So far, 19 crystals of 5 elements have been calculated with LDA in SIESTA, and their net spin moments per atom are listed in the table. These results rest on structures relaxed earlier with PBEsol. Unlike the other columns, the mean atomic mass comes from the formula and not from the calculations.

| crystal | net moment per atom (μB) | mean atomic mass (u) |
|---|---|---|
| Ba2Sr2RhIrO8 (Amm2) | 0.05 | 62 |
| HfNbVMoO8 (P2) | 0.32 | 46 |
| Tl2Fe2Ni2TeS3 (C2) | 0.40 | 86 |
| ZrHfTiMoO8 (P2) | 0.16 | 45 |
| Al8CoNiPt2Ru4 (I4/mmm) | 0.02 | 70 |
| Tl2Fe2Ni2Te3S (C2) | 0.45 | 105 |
| NaSr6LiIr2O12 (R32) | 0.12 | 51 |
| ScTiAlBiO6 (R3) | 0.00 | 42 |
| Sc2TaNbFe2Ru2 (Pma2) | 0.00 | 85 |
| SrCaZrVO6 (Pmmm) | 0.09 | 37 |
| Mn2Fe2CoNiPt2 (Pc) | 1.66 | 91 |
| HfTiNbVO8 (Pm) | 0.16 | 42 |
| SrCaZrCrO6 (Pmmm) | 0.20 | 37 |
| Li2V2MnFeO8 (C2/m) | 0.64 | 25 |
| SrCaTaRuO6 (F-43m) | 0.04 | 51 |
| MnAl5Co2NiPt (Pm) | 0.10 | 56 |
| SrCaZrMnO6 (Pmmm) | 0.30 | 37 |
| SrCaTaFeO6 (F-43m) | 0.42 | 46 |
| MnAl5Co2PtIr (Pm) | 0.07 | 70 |

Averaged over the 6 crystals that contain iron, the net spin moment per atom is 0.59 μB, compared with 0.13 μB for all others. In this table, net spin moment per atom and mean atomic mass show no clear relation to each other.